For 16 crystals that contain platinum we calculated the elastic constant C11, elastic constant C44, mean nearest-neighbour distance and elastic constant C33 with PET-OMat-S in UPET, and the table collects those values.

| crystal | C11 (GPa) | C44 (GPa) | mean nearest-neighbour distance (Å) | C33 (GPa) |
|---|---|---|---|---|
| YbPt5 (P6/mmm) | 278 | 72 | 2.744 | 353 |
| Al2Ni5Pt (R-3m) | 292 | 29 | 2.435 | 325 |
| CoPdPt (P3m1) | 325 | 63 | 2.617 | 318 |
| Al2Pt (I4/mcm) | 168 | 22 | 2.641 | 309 |
| CoNi2Cu2Pt (P3m1) | 330 | 60 | 2.504 | 306 |
| Al6Co3PtRu2 (P4/mmm) | 244 | 111 | 2.525 | 296 |
| K4PdPtC4 (P-3m1) | 38 | 5 | 2.127 | 276 |
| Fe3Pd2Pt (P4/mmm) | 286 | 101 | 2.685 | 253 |
| MnNi6Pt5 (P4/mmm) | 330 | 107 | 2.606 | 232 |
| PtSe (P4_2/mmc) | 142 | 25 | 2.460 | 228 |
| AlNiPt (I4mm) | 242 | 101 | 2.500 | 203 |
| Fe4Pt (I4/mmm) | 219 | 98 | 2.506 | 203 |
| Pt6Si2Pb (P-6) | 152 | 25 | 2.532 | 198 |
| Mn5Ni2Pt3 (P4/mmm) | 217 | 93 | 2.619 | 193 |
| PtW2Ge5 (P4/mmm) | 84 | 7 | 2.777 | 153 |
| LuGa2Pt (P4/mmm) | 144 | 44 | 2.889 | 132 |

If you try to match mean nearest-neighbour distance against elastic constant C33, nothing systematic comes out here. For mean nearest-neighbour distance, the two ends are LuGa2Pt at 2.889 Å and K4PdPtC4 at 2.127 Å.